### A comparison of birefringence and lattice parameter a for crystals of space group I-42m that contain sulfur

Using r2SCAN in the unnamed code, the birefringence and lattice parameter a were calculated for 13 crystals of space group I-42m that contain sulfur, and these values make up the table below.

\begin{tabular}{lrr}
\hline
crystal & birefringence, extraordinary less ordinary index & a (Å) \\
\hline
Zn2GaAgS4 & -0.020 & 5.553 \\
BaNa2SiS4 & 0.057 & 7.064 \\
Mg2InAgS4 & -0.031 & 5.798 \\
KNa2SbS4 & -0.010 & 7.172 \\
LiMg2GaS4 & 0.029 & 5.647 \\
Mg2GaAuS4 & -0.150 & 5.689 \\
K2NaSbS4 & 0.020 & 7.775 \\
LiMg2InS4 & 0.028 & 5.692 \\
Mg2GaAgS4 & -0.063 & 5.738 \\
BeCd3S4 & -0.020 & 5.633 \\
Mg2ZnHgS4 & -0.079 & 5.691 \\
Zn2AlAgS4 & -0.031 & 5.538 \\
MgCu2SiS4 & 0.089 & 5.391 \\
\hline
\end{tabular}

Knowing the lattice parameter a of a crystal in this table does not give a clear indication of its birefringence. The crystals LiMg2InS4 and Mg2ZnHgS4 show that a similar lattice parameter a does not mean a similar birefringence, since their lattice parameter a values are 5.692 Å and 5.691 Å but their birefringence values are 0.028 and -0.079. Taking only the 3 crystals that contain sodium, the mean lattice parameter a is 7.337 Å, while for the remaining crystals it is 5.637 Å. At 7.775 Å, the lattice parameter a of K2NaSbS4 is the largest in the table, whereas MgCu2SiS4 has the smallest lattice parameter a, with 5.391 Å.

However, such calculations say nothing about whether all of these crystals can be made, and some exist only as theoretical structures.